Calculated elastic constant C44, elastic constant C11 and Debye temperature for crystals of four elements

This report covers 9 crystals of four elements. Their elastic constant C44, elastic constant C11 and Debye temperature were obtained from SevenNet-0 calculations carried out with SevenNet 0.13.0.

\begin{tabular}{lrrr}
\hline
crystal & C44 (GPa) & C11 (GPa) & elastic Debye temperature (K) \\
\hline
Li2HgSiTe4 (I-42m) & 9.6 & 36.55 & 140.6 \\
Zn2HgTe2Se (P3m1) & 11.9 & 58.50 & 157.4 \\
GaIn2As2P (P3m1) & 18.3 & 81.85 & 231.7 \\
YAgTeO (R3m) & 18.5 & 47.22 & 126.0 \\
Al2GeSnO6 (R3) & 48.8 & 280.86 & 526.5 \\
ZrHfGe2O8 (I-4) & 66.3 & 365.49 & 510.1 \\
MgSc4ZnO8 (F-43m) & 74.6 & 205.28 & 583.5 \\
HfTiCN (P4/mmm) & 107.3 & 511.88 & 582.1 \\
LaLuAl2O6 (P4/mmm) & 108.6 & 333.18 & 582.4 \\
\hline
\end{tabular}

- If you compare two crystals from the table, the one with the higher elastic constant C44 usually also has the higher Debye temperature.
- An example that breaks the trend is YAgTeO, which has a higher elastic constant C44 than Zn2HgTe2Se (18.5 GPa and 11.9 GPa) but a Debye temperature that is lower (126.0 K and 157.4 K).
- Sorted from the highest Debye temperature to the lowest Debye temperature, the list starts with MgSc4ZnO8 at 583.5 K and ends with YAgTeO at 126.0 K.
- The 3 crystals that contain tellurium have a mean Debye temperature of 141.3 K, the others one of 502.7 K.